Maximum shift of a host atom, outward shift of the neighbours and defect formation energy for a set of point defects in crystals that contain tin

Each row of the table below is one of 12 point defects in crystals that contain tin. The columns give the maximum shift of a host atom, outward shift of the neighbours and defect formation energy, which we calculated with SevenNet-l3i5 in SevenNet.

| crystal | crystal structure | defect | max. shift of a host atom (Å) | mean outward shift of neighbours (Å) | defect formation energy (eV) |
|---|---|---|---|---|---|
| ZnCdSn2O6 | R3 | Sn vacancy (site 2 of 2), cell of 39 atoms | 0.5 | 0.299 | 9.25 |
| SnSe2 | – | Se-on-Sn antisite, sheet, cell of 36 atoms | 0.0 | -0.032 | 2.43 |
| CdSnAs2 | P-4m2 | Cd-on-As antisite, cell of 32 atoms | 0.3 | 0.185 | 1.11 |
| MgSnN2 | R3m | N vacancy (next to 3 Mg and 1 Sn), cell of 27 atoms | 0.3 | 0.177 | 0.55 |
| GeSn | wurtzite | Ge-on-Sn antisite, cell of 36 atoms | 0.1 | -0.137 | 0.14 |
| Si4Ge5Sn | Cm | Sn-on-Si antisite (site 4 of 4), cell of 30 atoms | 0.2 | 0.191 | 0.12 |
| SiGe2Sn | P3m1 | Ge-on-Sn antisite (next to 4 Ge), cell of 32 atoms | 0.1 | -0.141 | -0.06 |
| GeSnO4 | Pnc2 | Sn-on-Ge antisite, cell of 24 atoms | 0.1 | 0.114 | -0.08 |
| Ge5Sn | Cm | Sn-on-Ge antisite (site 10 of 10), cell of 36 atoms | 0.2 | 0.148 | -0.10 |
| Si4GeSn3 | P3m1 | Ge-on-Si antisite (site 3 of 4), cell of 32 atoms | 0.0 | 0.047 | -0.18 |
| LiRuSn4 | I4/mcm | Li-on-Sn antisite, cell of 24 atoms | 0.1 | -0.006 | -0.18 |
| SiGeSn2O8 | Cmm2 | Si-on-Ge antisite, cell of 48 atoms | 0.1 | -0.082 | -2.43 |

The outward shift of the neighbours and the maximum shift of a host atom tended to move together. Crystals whose outward shift of the neighbours was larger mostly had a maximum shift of a host atom that was larger. The trend did not hold for every pair. The Ge-on-Si antisite in Si4GeSn3 had the larger outward shift of the neighbours (0.047 Å against -0.137 Å), yet its maximum shift of a host atom (0.0 Å) was smaller than that of the Ge-on-Sn antisite in GeSn (0.1 Å). A second case that broke the pattern involved the Se-on-Sn antisite in SnSe2 and the Ge-on-Sn antisite in SiGe2Sn. For the Se-on-Sn antisite in SnSe2 we obtained an outward shift of the neighbours of -0.032 Å and a maximum shift of a host atom of 0.0 Å, and for the Ge-on-Sn antisite in SiGe2Sn an outward shift of the neighbours of -0.141 Å and a maximum shift of a host atom of 0.1 Å. So the Se-on-Sn antisite in SnSe2 had the larger outward shift of the neighbours, but its maximum shift of a host atom was smaller. The largest outward shift of the neighbours in the table belonged to the Sn vacancy in ZnCdSn2O6, with 0.299 Å, and the smallest to the Ge-on-Sn antisite in SiGe2Sn, with -0.141 Å.

In these calculations the defects carried no charge, and the energies assumed that atoms were exchanged with the pure elements.